Minimum optical phonon frequency and lattice parameter a of crystals of space group Cmmm that contain oxygen

Using VASP with r2SCAN, the minimum optical phonon frequency and lattice parameter a were calculated for 10 crystals of space group Cmmm that contain oxygen. The table shows the results.

```
crystal   min. optical phonon at Γ (cm⁻¹)   a (Å)
La4TeSO4                             47.7  5.7325
Si3GeO8                             216.2  5.9715
ZrSiO4                              143.3  6.3550
ZrGeO4                              129.7  6.5392
HfGeO4                              141.2  6.4968
TiGeO4                              143.6  6.3950
ZrHf3O8                            −229.8  7.1387
BiSbO4                               72.6  7.1382
InMoO4                              −52.2  6.6590
Hf3SnO8                            −278.9  7.1758
```

At the top of the range of minimum optical phonon frequency is Si3GeO8 with 216.2 cm⁻¹. At the bottom is Hf3SnO8 with −278.9 cm⁻¹. In most cases, a crystal with a larger lattice parameter a has a lower minimum optical phonon frequency. The tendency does not hold for HfGeO4 and La4TeSO4: HfGeO4 has the larger lattice parameter a, 6.4968 Å against 5.7325 Å, but a higher minimum optical phonon frequency, 141.2 cm⁻¹ against 47.7 cm⁻¹. For TiGeO4 143.6 cm⁻¹, ZrGeO4 129.7 cm⁻¹, HfGeO4 141.2 cm⁻¹, where a single element moves down its group, the minimum optical phonon frequency shows no steady trend.

A reminder for the table of phonon frequencies: imaginary frequencies are written as negative numbers, and their presence means the structure is unstable in this form.